**Elastic constant C13, Young's modulus and Debye temperature in a set of crystals of space group P-6m2 that contain palladium**

This table gives calculated values of the elastic constant C13, Young's modulus and Debye temperature for 7 crystals of space group P-6m2 that contain palladium, with every calculation done in SevenNet at the SevenNet-l3i5 level.

```
crystal,C13 (GPa),Young's modulus (GPa),elastic Debye temperature (K)
PdIrRe6,253.16,272.3,306
Ni2Pd,136.85,165.1,358
AgAu2Pd,120.55,81.5,184
Co12PdIr3,118.81,200.2,365
EuAl9PdRh,66.78,58.7,277
EuAl9NiPd,63.00,66.2,304
EuAl9CoPd,62.11,66.5,305
```

Of all the crystals in the table, PdIrRe6 has the highest Young's modulus at 272.3 GPa, while EuAl9PdRh has the lowest Young's modulus at 58.7 GPa. In most cases, the crystals with a higher Young's modulus are also the ones whose elastic constant C13 is higher, so the two properties tend to rise together. One exception can be seen when comparing EuAl9CoPd with EuAl9PdRh. Although EuAl9CoPd has the higher Young's modulus (66.5 GPa against 58.7 GPa), its elastic constant C13 of 62.11 GPa is lower than that of EuAl9PdRh, which is 66.78 GPa. If the table is split into the 3 crystals that contain europium and the others, the mean Young's modulus is 63.8 GPa for the first group and 179.8 GPa for the second.

Whether all of these crystals can be made is not something these calculations can show, and some of them are purely hypothetical.